# Table: surface energy and band gap of films with (11-20) faces

We look at 9 films with (11-20) faces. Their surface energy and band gap were calculated with r2SCAN. The code was the unnamed code.

```
crystal             crystal structure    film  surface energy (J/m²)  band gap (eV)
ZnHgTeSe(11-20)                  P3m1   4.3 Å                   0.10            2.4
MgZn4Te5(11-20)                   R3m   6.5 Å                   0.34            2.1
Al4Sb3As(11-20)                   R3m   8.5 Å                   0.63            1.1
Al2Ga2InSb5(11-20)                R3m   8.8 Å                   0.53            1.0
SrCdSnH2(11-20)                  P3m1   7.1 Å                   0.55            0.9
Sc2BiP(11-20)                P6_3/mmc   7.6 Å                   1.11            0.0
Al6Cu3Ir(11-20)                  P3m1   8.3 Å                   1.43            0.0
V6Mo(11-20)                       R-3  16.7 Å                   3.08            0.0
Re3N(11-20)                     P-6m2   4.2 Å                   3.82            0.0
```

The highest surface energy in the table belongs to Re3N(11-20). The lowest belongs to ZnHgTeSe(11-20). Crystals with a higher surface energy mostly have a smaller band gap. Compare Al4Sb3As(11-20) with Al2Ga2InSb5(11-20). Al4Sb3As(11-20) has the higher surface energy: 0.63 J/m² against 0.53 J/m². Its band gap is larger, though: 1.1 eV against 1.0 eV.